Computed values: change in volume per atom and maximum gap near the Fermi level of point defects in crystals that contain oxygen

The table covers 12 point defects in crystals that contain oxygen. Its columns give the change in volume per atom and maximum gap near the Fermi level, computed with PBEsol in the unnamed code.

| crystal | crystal structure | defect | change in volume (%) | max. gap near the Fermi level (eV) |
|---|---|---|---|---|
| GaInO3 | P6_3/mmc | Se-doped, cell of 30 atoms | 5.4 | 0.8 |
| V2O5 | Pmmn | Se-doped, cell of 28 atoms | 16.0 | 0.9 |
| MnSi2O5 | C2/c | Ga-doped, cell of 32 atoms | 3.8 | 1.2 |
| Sr2TiGeO6 | Fm-3m | P-doped, cell of 40 atoms | 4.4 | 1.4 |
| HgSO4 | Pmn2_1 | 25% In | 3.3 | 2.0 |
| TaGaO4 | P2/c | 6.25% S | 4.5 | 2.2 |
| Ta2O5 | Pmmn | 6.25% Sb | −0.1 | 2.2 |
| La2Si2O7 | P2_1/m | 25% Bi | 3.5 | 2.6 |
| Sc2AlGaO6 | Cm | 12.5% Mg | −0.4 | 2.9 |
| LiNbO3 | R3c | 25% Si | −0.3 | 3.2 |
| Mg2SiO4 | spinel | In-doped, cell of 56 atoms | 2.5 | 3.6 |
| RbCOF3 | P2_1/c | N-doped, cell of 24 atoms | 1.4 | 3.9 |

Here maximum gap near the Fermi level and change in volume per atom mostly move in opposite directions. A larger maximum gap near the Fermi level usually comes with a smaller change in volume per atom. N-doped RbCOF3 is an exception. Its maximum gap near the Fermi level is larger than that of Sc2AlGaO6 with 12.5% Mg (3.9 eV against 2.9 eV). Yet its change in volume per atom is larger: 1.4 % against −0.4 %. Of all the crystals here, Se-doped V2O5 has the largest change in volume per atom: 16.0 %. At the other end sits Sc2AlGaO6 with 12.5% Mg, with −0.4 %.